## Calculated minimum direct gaps of crystals that contain tellurium

The table lists the minimum direct gaps of 12 crystals that contain tellurium, as calculated at the PBEsol0 level with VASP. The calculations were based on structures relaxed in advance with r2SCAN. The mean atomic mass was determined from the formula of each crystal, not from the calculations.

```
crystal     structure  mean atomic mass (u)  minimum direct gap (eV)
HgPbTeSe          R3m                 153.6                    1.210
SnPb2Te2Se       Imm2                 144.5                    1.097
InCuTe2         I-42d                 108.4                    1.449
CdPbTeSe          R3m                 131.5                    1.804
AgInTe2         I-42d                 119.5                    1.423
NaAuTe4          P2/c                 121.7                    1.998
LiAuTe4          P2/c                 119.1                    1.781
Mg5TeSe4        I-4m2                  56.5                    3.493
Pb3TeSe2         C2/c                 151.2                    1.451
MgZn2Te3           Cm                  89.6                    2.716
Cd5TeSe4        I-4m2                 100.6                    1.767
LiInTe2         I-42d                  94.2                    2.774
```

The extremes of the minimum direct gap are given by Mg5TeSe4 with 3.493 eV at the upper end and by SnPb2Te2Se with 1.097 eV at the lower end. Where the mean atomic mass is higher, the minimum direct gap is mostly smaller. A departure from this tendency is seen for CdPbTeSe and InCuTe2. Although the mean atomic mass of CdPbTeSe (131.5 u) is higher than that of InCuTe2 (108.4 u), its minimum direct gap is larger, at 1.804 eV against 1.449 eV. An exception is likewise recorded for NaAuTe4 relative to Cd5TeSe4. The higher mean atomic mass belongs to NaAuTe4, at 121.7 u against 100.6 u, yet a minimum direct gap of 1.998 eV is obtained for NaAuTe4, which is larger than the 1.767 eV of Cd5TeSe4. The 4 crystals that contain lead have a mean minimum direct gap of 1.391 eV, while the mean for the others is 2.175 eV.

Such calculations leave open whether all of these crystals can be produced, and some of them exist only on paper.